A table of crystals that contain hafnium with their Fermi velocity and maximum zone-centre phonon frequency without LO shift

The table below lists the Fermi velocity and maximum zone-centre phonon frequency without LO shift of 18 crystals that contain hafnium, as calculated with LDA in SIESTA 5.4.2.

| crystal | structure | mean Fermi velocity (×10⁵ m/s) | max. phonon at Γ, no LO shift (cm⁻¹) |
|---|---|---|---|
| HfN | rock salt | 11.551 | 517.9 |
| HfTaC2 | P4/mmm | 8.097 | 659.0 |
| HfO | rock salt | 7.748 | 389.0 |
| HfWC2 | R-3m | 6.314 | 725.2 |
| HfSi | Cmmm | 5.474 | 324.0 |
| HfIr3 | Cu3Au type | 5.355 | 184.8 |
| HfTaGe2 | P4/mmm | 5.109 | 264.5 |
| Hf2Ag | I4/mmm | 4.998 | 168.1 |
| HfGe | rock salt | 4.965 | 232.7 |
| HfSi | rock salt | 4.510 | 360.7 |
| HfMoN2 | P-3m1 | 3.951 | 600.2 |
| HfNb3 | P-6m2 | 3.891 | 237.4 |
| HfSnSO | P3m1 | 3.597 | 436.0 |
| ZrHf | WC type | 3.035 | 145.2 |
| HfH2 | fluorite | 2.908 | 1314.1 |
| HfWN2 | P-6m2 | 2.848 | 605.6 |
| ScHfCu2 | P4/mmm | 2.745 | 235.0 |
| Sc3Hf | P-6m2 | 2.167 | 204.6 |

The Fermi velocity ranges from 2.167 ×10⁵ m/s for Sc3Hf to 11.551 ×10⁵ m/s for HfN. For these crystals, knowing the maximum zone-centre phonon frequency without LO shift tells us little about the Fermi velocity.